This data set lists the surface energy, band gap and mean nearest-neighbour distance of 8 films with (010) faces, all calculated with r2SCAN in VASP.

```
crystal	crystal structure	film	surface energy (J/m²)	band gap (eV)	mean nearest-neighbour distance (Å)
PtRu5(010)	Pmmn	12.9 Å	3.15	0.0	2.599
TaNbAsP(010)	Imm2	5.1 Å	2.70	0.0	2.491
Cu2Pt(010)	P2_1/m	5.4 Å	1.94	0.0	2.501
Al6NiPt2Ru3(010)	Cmmm	12.8 Å	1.88	0.0	2.532
ZrHfN2(010)	Pmmn	4.5 Å	1.58	0.0	2.186
Cu2SiSeS2(010)	Imm2	22.0 Å	0.37	0.6	2.193
ZnCdHgTe3(010)	Imm2	6.7 Å	0.26	1.5	2.714
BaSnS2(010)	P2_1/c	6.2 Å	0.24	2.5	2.678
```

As a general tendency, the surface energy is lower where the band gap is larger. If the table is split into the 3 crystals that contain platinum and the rest, the mean surface energy is 2.32 J/m² for the first group and 1.03 J/m² for the second.